## Table of band gaps for crystals that contain indium

Using VASP with evGW0@PBEsol, band gaps were computed for 11 crystals that contain indium, and these values make up the table below. Structural relaxation was not part of these runs: it had been done before with HSE06. Mean atomic masses need no calculation of this kind, since they follow from the formula.

```
crystal      structure  band gap (eV)  mean atomic mass (u)
Na2InH4O4F      P4/nmm          6.566                    21
Na2InH4ClO4     P4/nmm          6.515                    22
Na2InH4BrO4     P4/nmm          6.148                    26
Na2InH4IO4      P4/nmm          5.659                    30
YAl2InN4          P2/m          2.368                    39
YScAlInN4         P2/m          2.608                    41
YSc2InN4          P2/m          1.787                    44
In2CdSiO6          R-3          2.577                    47
InAgO2        P6_3/mmc          1.669                    64
AlInAs2           P3m1          1.102                    73
LaInAu2O4         C2/m          2.686                    89
```

At the top of the range stands Na2InH4O4F, with a band gap of 6.566 eV. At the bottom stands AlInAs2, with 1.102 eV. Band gap and mean atomic mass tend to move in opposite directions here, a larger band gap mostly coming with a lower mean atomic mass. LaInAu2O4 runs against this trend. Its band gap is larger than that of YSc2InN4 (2.686 eV against 1.787 eV), yet its mean atomic mass is higher (89 u against 44 u).